Results for films with (110) faces: band gap and electron affinity

We calculated the band gap and electron affinity of 11 films with (110) faces with PBEsol. The runs were done in GPAW 26.7.0. The table below collects the results.

```
crystal	crystal structure	film	band gap (eV)	electron affinity (eV)
RbH(110)	rock salt	12.6 Å	2.31	0.8
CsLi2Cl3(110)	Cmcm	7.3 Å	5.39	1.5
K2NaF3(110)	–	11 Å, Na at the surface	4.73	1.5
LiI(110)	rock salt	10.5 Å	3.57	2.1
ZrNF(110)	half-Heusler	3.6 Å	3.52	2.1
BaS(110)	rock salt	6.8 Å	1.13	2.4
MgCdTe2(110)	I-42d	11.4 Å	1.88	3.7
Mg5Zn5Te6S4(110)	–	11 Å, S at the surface	1.51	4.0
SnSe(110)	–	8 Å, Se at the surface	0.60	4.0
InAs(110)	zinc blende	10.7 Å	0.63	4.2
InN(110)	zinc blende	5.3 Å	0.63	4.6
```

A larger band gap usually goes with a smaller electron affinity in this set. The trend does not hold for LiI(110) and RbH(110). LiI(110) has a band gap of 3.57 eV, which is larger than the 2.31 eV of RbH(110). Its electron affinity of 2.1 eV is still larger than the 0.8 eV of RbH(110).